Crystals of space group I-4m2: Young's modulus, minimum optical phonon frequency and elastic constant C44

For 11 crystals of space group I-4m2, the Young's modulus, minimum optical phonon frequency and elastic constant C44 were calculated with MACE-MPA-0, using MACE, and the results are collected in the table.

```
crystal,Young's modulus (GPa),min. optical phonon at Γ (cm⁻¹),C44 (GPa)
ZrCoNiSi2,240,141,108.90
Zr2TiSiO8,191,125,53.69
HfSi2PbO8,202,118,71.33
Cu2AgPt,92,117,54.38
Al3AsP2,110,116,58.04
HfGe2SnO8,198,108,66.96
CuAg2Sn,38,78,19.91
Ga2CuPS2,82,71,41.22
ZnGaCuIr,136,70,65.08
GaIn2Sb2P,58,51,31.58
GaIn4Sb5,49,37,26.73
```

Of all crystals in the table, ZrCoNiSi2 has the highest minimum optical phonon frequency, at 141 cm⁻¹, and GaIn4Sb5 the lowest, at 37 cm⁻¹. As a rule, where the Young's modulus is higher, the minimum optical phonon frequency is higher too. Compare HfGe2SnO8 with Cu2AgPt: although HfGe2SnO8 has the higher Young's modulus, 198 GPa as opposed to 92 GPa, its minimum optical phonon frequency (108 cm⁻¹) is lower than that of Cu2AgPt (117 cm⁻¹). Splitting the table into the 4 crystals that contain gallium and the rest gives mean minimum optical phonon frequency values of 57 cm⁻¹ and 115 cm⁻¹.